Calculated mean nearest-neighbour distance and surface energy of films with (001) faces

For 12 films with (001) faces, the mean nearest-neighbour distance and surface energy given below were calculated with PET-OMat-S in UPET 0.3.1.

<table>
<tr><th>crystal</th><th>crystal structure</th><th>film</th><th>mean nearest-neighbour distance (Å)</th><th>surface energy (J/m²)</th></tr>
<tr><td>CrB(001)</td><td>Cmcm</td><td>14.5 Å</td><td>1.9530</td><td>3.9</td></tr>
<tr><td>Fe(001)</td><td>bcc</td><td>8.4 Å</td><td>2.4537</td><td>2.7</td></tr>
<tr><td>FeCo4Ni4(001)</td><td>I4/mmm</td><td>5.2 Å</td><td>2.4607</td><td>2.5</td></tr>
<tr><td>AlNi(001)</td><td>P2_13</td><td>6.9 Å</td><td>2.3937</td><td>1.8</td></tr>
<tr><td>Sc3Ga2N5(001)</td><td>C2/m</td><td>14.8 Å</td><td>2.0697</td><td>1.7</td></tr>
<tr><td>PdP2(001)</td><td>C2/c</td><td>12.4 Å</td><td>2.2373</td><td>1.4</td></tr>
<tr><td>PtSi(001)</td><td>Pnma</td><td>9.0 Å</td><td>2.4343</td><td>1.4</td></tr>
<tr><td>Ga4Ni3(001)</td><td>C2/m</td><td>9.1 Å</td><td>2.3973</td><td>1.1</td></tr>
<tr><td>Al5Co(001)</td><td>P2/m</td><td>6.5 Å</td><td>2.6173</td><td>0.8</td></tr>
<tr><td>Ca2Ag7(001)</td><td>Cmcm</td><td>7.1 Å</td><td>2.9232</td><td>0.7</td></tr>
<tr><td>Rb2CuBr2Cl2(001)</td><td>Cmce</td><td>10.7 Å</td><td>2.6414</td><td>0.1</td></tr>
<tr><td>K(001)</td><td>bcc</td><td>10.4 Å</td><td>4.5287</td><td>0.1</td></tr>
</table>

The mean nearest-neighbour distance broadly decreases as the surface energy increases across the table. Fe(001) is an exception: its surface energy is higher than that of PdP2(001) (2.7 J/m² against 1.4 J/m²), yet its mean nearest-neighbour distance is larger (2.4537 Å against 2.2373 Å). A further exception is FeCo4Ni4(001), which has a higher surface energy than Ga4Ni3(001) (2.5 J/m² against 1.1 J/m²) but a larger mean nearest-neighbour distance (2.4607 Å against 2.3973 Å).